Defect formation energy and maximum shift of a host atom of point defects in crystals that contain antimony

The table lists defect formation energy and maximum shift of a host atom for 9 point defects in crystals that contain antimony. All values were calculated with PBE in GPAW 26.7.0.

| crystal | crystal structure | defect | defect formation energy (eV) | max. shift of a host atom (Å) |
|---|---|---|---|---|
| GaInSbAs | R3m | Ga-on-In antisite, cell of 28 atoms | −0.048 | 0.13 |
| Li3Sb | Fm-3m | Li vacancy (next to 8 Li), cell of 31 atoms | 0.894 | 0.15 |
| SnSb2Te4 | – | Sb-on-Sn antisite, sheet, cell of 28 atoms | 0.914 | 0.04 |
| GeSb2Te3Se | – | Se-on-Sb antisite (site 1 of 2), sheet, cell of 28 atoms | 0.921 | 0.18 |
| BiSbTe3 | – | Te-on-Sb antisite, sheet, cell of 20 atoms | 0.930 | 0.40 |
| BaPtSb | P-6m2 | Sb interstitial, cell of 25 atoms | 1.452 | 2.68 |
| FeSbAs | Pmn2_1 | Fe vacancy, cell of 23 atoms | 1.467 | 0.13 |
| Ga4SbAs3 | P-43m | Ga-on-As antisite, cell of 32 atoms | 1.671 | 0.11 |
| AlSb | zinc blende | Sb vacancy, cell of 31 atoms | 3.730 | 0.30 |

There is no clear link between defect formation energy and maximum shift of a host atom here. Maximum shift of a host atom ranges from 0.04 Å for the Sb-on-Sn antisite in SnSb2Te4 to 2.68 Å for the Sb interstitial in BaPtSb.

All defects are neutral. Energies refer to exchange of atoms with the pure elements.